## Table of distance to the site's neighbours and change in volume per atom, point defects in crystals that contain silicon

For 14 point defects in crystals that contain silicon I calculated distance to the site's neighbours and change in volume per atom with PBEsol. The runs were done in Quantum ESPRESSO 7.5, and the results are in the table.

```
crystal,crystal structure,defect,mean distance to neighbours (Å),change in volume (%)
MgSi2B2,Pnnm,12.5% N,1.5527,-4.720
SiO2,C2/c,12.5% N,1.6823,3.574
Si5GeN8,Pm,"Ga-doped, cell of 28 atoms",1.8621,2.280
Si3Ge3N8,R-3m,12.5% C,1.9344,2.006
Ge2SiN4,R3m,12.5% C,1.9548,1.992
MoSiC2,P6_3mc,25% Ta,2.0614,1.496
ZnSiN2,P3m1,"S-doped, cell of 36 atoms",2.0818,3.070
Si4GeC3,P-43m,25% Ga,2.1435,2.592
ZrCo2Si2,I4/mmm,25% Fe,2.2101,0.459
Ni4Si3Ge,Amm2,16.7% Al,2.4033,0.560
Hf3Ni2Si3,Cmcm,16.7% Ge,2.4451,0.658
SiGe,P3m1,12.5% Sb,2.6932,4.035
ZrCuSi2,P4/nmm,"In-doped, cell of 32 atoms",2.8070,1.613
HfTiSiGe,Pmmm,12.5% Ga,2.8168,-0.115
```

The distance to the site's neighbours of HfTiSiGe with 12.5% Ga is the largest in the set (2.8168 Å), and that of MgSi2B2 with 12.5% N is the smallest (1.5527 Å). Knowing the change in volume per atom of a crystal here tells you little about its distance to the site's neighbours.